**Volume per atom, density and net spin moment per atom computed for crystals of three elements**

For 11 crystals of three elements, the table reports the volume per atom, density and net spin moment per atom, computed at the vdW-DF-cx level in SIESTA.

\begin{tabular}{lrrrr}
\hline
crystal & structure & volume per atom (Å³) & density (g/cm³) & net moment per atom (μB) \\
\hline
TiAl3O6 & R3 & 9.20 & 4.056 & 0.10 \\
NbCr2N3 & Immm & 9.35 & 7.069 & 0.74 \\
VCrO3 & R3c & 9.53 & 5.260 & 0.00 \\
TiGa3O6 & R3 & 10.27 & 5.708 & 0.09 \\
Li2IrO3 & C2/m & 12.91 & 5.447 & 0.17 \\
TiCo2Sn & Heusler & 13.67 & 8.636 & 0.43 \\
Na2NiO2 & P-3m1 & 13.89 & 3.267 & 0.25 \\
ScVF6 & P-31m & 14.63 & 2.978 & 0.25 \\
K2NiF4 & I4/mmm & 15.27 & 3.307 & 0.29 \\
RuPbS4 & Cmmm & 22.37 & 5.400 & 0.00 \\
VGe2Sn & P-4m2 & 26.18 & 4.993 & 0.24 \\
\hline
\end{tabular}

Averaged over the 5 crystals that contain oxygen, the net spin moment per atom is 0.12 μB, while the remaining crystals average 0.33 μB. No systematic connection between the net spin moment per atom and the volume per atom is apparent in these data.